Calculated work function, density of states near the Fermi level and surface energy of films that contain gold

We computed the work function, density of states near the Fermi level and surface energy of 7 films that contain gold with r2SCAN in the unnamed code. The values are listed below.

```
crystal         crystal structure    film  work function (eV)  DOS within 0.2 eV of the Fermi level (states/eV per atom)  surface energy (J/m²)
InAu3Sb2(110)              I4/mmm  11.2 Å                 4.7                                                        0.4                  0.464
AuPtSn2(11-20)              P-3m1   8.6 Å                 4.6                                                        0.6                  0.922
Zn5Au(10-10)                P-62m  12.4 Å                 3.9                                                        0.2                  0.998
AuPd(110)                  P4/mmm   6.0 Å                 5.3                                                        1.0                  1.504
SrZnAu5(100)                I-4m2   3.6 Å                 4.8                                                        0.3                  0.966
Zr2Au(100)                 I4/mmm   5.0 Å                 3.6                                                        1.3                  1.881
Ti3Au(111)             Cu3Au type  11.6 Å                 4.3                                                        1.4                  1.974
```

Looking down the table, one sees that the density of states near the Fermi level mostly follows the surface energy: crystals with a higher surface energy usually have a higher density of states near the Fermi level. A comparison of Zn5Au(10-10) with InAu3Sb2(110) runs against this tendency: Zn5Au(10-10) has a higher surface energy (0.998 J/m² against 0.464 J/m²), and yet its density of states near the Fermi level, 0.2 states/eV per atom, is lower than the 0.4 states/eV per atom of InAu3Sb2(110). Of all entries, Ti3Au(111) shows the highest surface energy, at 1.974 J/m², while InAu3Sb2(110) shows the lowest surface energy, at 0.464 J/m².